For 9 sulfur vacancies we compute the maximum shift of a host atom, defect formation energy and outward shift of the neighbours with rVV10, using the unnamed code, and collect the results in the table below.

| crystal | crystal structure | defect | max. shift of a host atom (Å) | defect formation energy (eV) | mean outward shift of neighbours (Å) |
|---|---|---|---|---|---|
| TaWSeS3 | P3m1 | S vacancy (site 2 of 6), cell of 35 atoms | 0.077 | 3.6 | −0.01 |
| TaS2 | R3m | S vacancy (site 3 of 4), cell of 23 atoms | 0.082 | 3.3 | −0.05 |
| W2MoS6 | Cm | S vacancy (site 5 of 6), cell of 35 atoms | 0.092 | 3.1 | −0.02 |
| Mn2Ga2S5 | P-3m1 | S vacancy (6-fold site), cell of 35 atoms | 0.124 | 3.0 | 0.04 |
| TaWMoS6 | P3m1 | S vacancy (site 1 of 6), cell of 35 atoms | 0.347 | 2.9 | 0.15 |
| GeSb2Te2S2 | R3m | S vacancy (6-fold site), cell of 27 atoms | 0.291 | 1.8 | −0.07 |
| Hf2SnSe3S3 | P3m1 | S vacancy (site 2 of 3), cell of 62 atoms | 0.601 | 1.7 | 0.08 |
| MnSbS3 | R-3 | S vacancy, cell of 29 atoms | 0.397 | 1.0 | −0.06 |
| GaNiS2Br2 | Pmm2 | S vacancy (site 2 of 2), cell of 23 atoms | 0.287 | 0.9 | 0.16 |

Among these crystals, the S vacancy in TaWSeS3 has the highest defect formation energy, 3.6 eV, and the S vacancy in GaNiS2Br2 the lowest, 0.9 eV. The defect formation energy and the maximum shift of a host atom largely run against each other: where the defect formation energy is higher, the maximum shift of a host atom is usually smaller. Compare the S vacancy in TaWMoS6 with the S vacancy in GaNiS2Br2. The defect formation energy of the S vacancy in TaWMoS6 is higher (2.9 eV against 0.9 eV), while its maximum shift of a host atom is larger (0.347 Å against 0.287 Å). Averaged over the 3 crystals that contain tantalum, the defect formation energy is 3.3 eV. For the rest of the table it is 1.9 eV.

Throughout, the defects are neutral, and the pure elements serve as the reference for the atoms that are exchanged.